**Change in volume per atom, maximum atomic spin moment and distance to the site's neighbours of zinc-doped crystals**

The table lists the change in volume per atom, maximum atomic spin moment and distance to the site's neighbours of 6 zinc-doped crystals, calculated with r2SCAN+D3(BJ)-ATM in the unnamed code.

| crystal | crystal structure | defect | change in volume (%) | max. spin moment of an atom (μB) | mean distance to neighbours (Å) |
|---|---|---|---|---|---|
| GaAgO2 | Pna2_1 | Zn-doped, cell of 32 atoms | −0.520 | 0.140 | 1.94 |
| YAlO3 | Pnma | Zn-doped, cell of 40 atoms | 1.639 | 0.165 | 2.01 |
| InAgO2 | R-3m | Zn-doped, cell of 28 atoms | −2.514 | 0.072 | 2.12 |
| Al4Se3S | P3m1 | Zn-doped, cell of 32 atoms | −0.689 | 0.077 | 2.41 |
| LiCl | rock salt | Zn-doped, cell of 54 atoms | 1.756 | 0.402 | 2.68 |
| TiAu2 | I4/mmm | Zn-doped, cell of 27 atoms | −0.448 | 0.544 | 2.80 |

The maximum atomic spin moment ranges from 0.072 μB for Zn-doped InAgO2 to 0.544 μB for Zn-doped TiAu2. There is a tendency for the change in volume per atom to be larger when the maximum atomic spin moment is larger.

Zn-doped TiAu2 and Zn-doped YAlO3 run counter to this tendency. The maximum atomic spin moment of Zn-doped TiAu2 (0.544 μB) exceeds that of Zn-doped YAlO3 (0.165 μB), whereas the change in volume per atom of Zn-doped TiAu2 (−0.448 %) is smaller than that of Zn-doped YAlO3 (1.639 %). Averaged over the 3 crystals that contain oxygen, the maximum atomic spin moment is 0.126 μB. For the rest it is 0.341 μB.